The table lists the defect formation energy and maximum shift of a host atom of 14 point defects in crystals that contain platinum. I calculated all values with SevenNet-l3i5 in SevenNet 0.13.0.

```
crystal,crystal structure,defect,defect formation energy (eV),max. shift of a host atom (Å)
PtSi4,P4/nbm,"Si-on-Pt antisite, cell of 40 atoms",2.133,0.26
TiPt7Si8,Pm,"Si vacancy (site 2 of 8), cell of 31 atoms",0.800,0.18
PdPt,P4/mmm,"O interstitial, cell of 33 atoms",0.720,0.32
Zr2TiPtSi4,Pm,"Pt vacancy, cell of 31 atoms",2.386,1.63
LiZn3CdPt3,P-4m2,"Zn vacancy (next to 2 Cd, 2 Li, 6 Pt and 2 Zn), cell of 31 atoms",1.604,0.30
Au2PdPt,P2/m,"Pt-on-Au antisite (next to 6 Au, 4 Pd and 2 Pt), cell of 32 atoms",0.263,0.03
TiPt,Pmma,"Ti vacancy, cell of 31 atoms",2.082,0.18
Pt,I4/mmm,"C interstitial, −1% biaxial strain in the (001) plane, cell of 28 atoms",2.683,0.14
NiPt3,Cu3Au type,"Pt-on-Ni antisite, cell of 32 atoms",0.143,0.03
PtSn,NiAs type,"O interstitial, cell of 33 atoms",-0.038,0.33
HfPtSi,Pnma,"Pt vacancy, cell of 23 atoms",2.531,0.09
Li2PtOsO6,R-3,"Pt vacancy, cell of 39 atoms",0.438,1.19
SrPtAs,P6_3/mmc,"Sr vacancy, cell of 23 atoms",3.661,0.05
Ca2PtO4,Pbam,"Pt-on-Ca antisite, cell of 28 atoms",6.110,0.26
```

There is no clear trend linking the maximum shift of a host atom to the defect formation energy in these results. Defect energies are for atoms exchanged with the pure elements, and the defects are neutral.